Table of change in volume per atom, maximum atomic spin moment, gap between filled and empty levels and distance to the site's neighbours for point defects in crystals that contain aluminium

Below are change in volume per atom, maximum atomic spin moment, gap between filled and empty levels and distance to the site's neighbours of 6 point defects in crystals that contain aluminium. All values were calculated with PBEsol using VASP 6.6.1.

| crystal | crystal structure | defect | change in volume (%) | max. spin moment of an atom (μB) | gap between filled and empty levels (eV) | mean distance to neighbours (Å) |
|---|---|---|---|---|---|---|
| ScAlO3 | R32 | Ti-doped, cell of 40 atoms | -0.715 | 0.697 | 0.35 | 2.04 |
| AlN | wurtzite | Mg-doped, −0.5% biaxial strain in the (0001) plane, cell of 36 atoms | 0.827 | 0.122 | 0.00 | 2.03 |
| Sc2AlGaO6 | R3 | Zr-doped, cell of 40 atoms | 0.971 | 0.249 | 0.00 | 2.13 |
| AlGaO3 | Cm | 8.33% N | 1.191 | 0.547 | 0.77 | 1.91 |
| MgAlInO4 | R3m | Au-doped, cell of 28 atoms | 2.700 | 0.459 | 0.13 | 2.19 |
| AlBO3 | R-3c | Zn-doped, cell of 40 atoms | 2.898 | 0.171 | 0.00 | 1.78 |

Crystals with a larger gap between filled and empty levels mostly have a larger maximum atomic spin moment as well. AlGaO3 with 8.33% N and Ti-doped ScAlO3 go against this: AlGaO3 with 8.33% N has the larger gap between filled and empty levels (0.77 eV against 0.35 eV), yet its maximum atomic spin moment is smaller, 0.547 μB against 0.697 μB.